Here are 8 carbon-doped crystals that contain nitrogen, each with its maximum gap near the Fermi level and substitution energy. The numbers come from calculations with LDA, run in Quantum ESPRESSO 7.5.

| crystal | crystal structure | defect | max. gap near the Fermi level (eV) | substitution energy (eV) |
|---|---|---|---|---|
| Mg2SiGeN4 | Pc | C-doped, cell of 32 atoms | 2.8 | 4.636 |
| Ga3AlN4 | P3m1 | C-doped, cell of 32 atoms | 2.3 | 5.058 |
| AlGaB2N4 | P3m1 | C-doped, cell of 32 atoms | 2.6 | 4.121 |
| Si3Ge3N8 | Pm | C-doped, cell of 28 atoms | 2.8 | 3.628 |
| ZrBrN | – | C-doped, sheet, cell of 24 atoms | 1.5 | 4.753 |
| GaAlN2 | P-4m2 | C-doped, cell of 32 atoms | 2.6 | 4.902 |
| Ge5SnN8 | R-3m | C-doped, cell of 28 atoms | 1.0 | 3.365 |
| ScAlInN3 | P3m1 | C-doped, cell of 24 atoms | 1.3 | 4.444 |

The substitution energy is highest for C-doped Ga3AlN4 (5.058 eV) and lowest for C-doped Ge5SnN8 (3.365 eV). Sorting the crystals by maximum gap near the Fermi level does not sort them by substitution energy in any recognisable way. On average, the substitution energy is 3.876 eV for the 3 crystals that contain germanium. For the rest, it is 4.656 eV.